# Crystals of three elements: volume per atom and density

The following table gives the volume per atom and density of 7 crystals of three elements. The values are results of PET-MAD-S 1.6 calculations carried out in UPET 0.3.1. Only the mean atomic mass is not a computed value. It is given by the formula of each crystal.

| crystal | structure | volume per atom (Å³) | density (g/cm³) | mean atomic mass (u) |
|---|---|---|---|---|
| NbV2N3 | P-6m2 | 9.33 | 7.024 | 39 |
| Ti3GeO8 | P2 | 9.94 | 4.792 | 29 |
| La4Zr3O12 | R-3 | 13.74 | 6.498 | 54 |
| Si3Ge2C | P3m1 | 17.37 | 3.849 | 40 |
| IrCS4 | P2_1/c | 18.09 | 5.085 | 55 |
| Zr2As3Se | P4mm | 19.52 | 6.893 | 81 |
| CaLiPb2 | F-43m | 27.77 | 6.897 | 115 |

The mean atomic mass and the volume per atom broadly go together: crystals whose mean atomic mass is higher mostly have a larger volume per atom. An exception is NbV2N3: its mean atomic mass is higher than that of Ti3GeO8 (39 u against 29 u), yet its volume per atom is smaller (9.33 Å³ against 9.94 Å³).